Crystals of space group I4_1/amd: longitudinal speed of sound and transverse speed of sound

Using MACE at the MACE-MPA-0 level, we calculated the longitudinal speed of sound and transverse speed of sound of 10 crystals of space group I4_1/amd. The values are listed below.

```
crystal,longitudinal speed of sound (km/s),transverse speed of sound (km/s)
TiO2,8.175,3.9
YSbO4,5.980,3.1
Al2CoRu,6.990,4.1
LaAsO4,5.619,2.7
SrCrO4,4.658,2.1
TiV,4.728,1.7
NaLaO2,5.367,2.9
PdO2,5.641,2.7
CaZnO2,6.581,3.6
ScAsO4,7.334,3.9
```

- Al2CoRu has the highest transverse speed of sound in the table, at 4.1 km/s, whereas the lowest transverse speed of sound belongs to TiV, at 1.7 km/s.
- As the longitudinal speed of sound becomes higher, the transverse speed of sound mostly becomes higher too, with some exceptions.
- TiO2 and Al2CoRu go against this tendency. The longitudinal speed of sound is higher for TiO2 (8.175 km/s) than for Al2CoRu (6.990 km/s), whereas the transverse speed of sound of TiO2, 3.9 km/s, is lower than that of Al2CoRu, 4.1 km/s.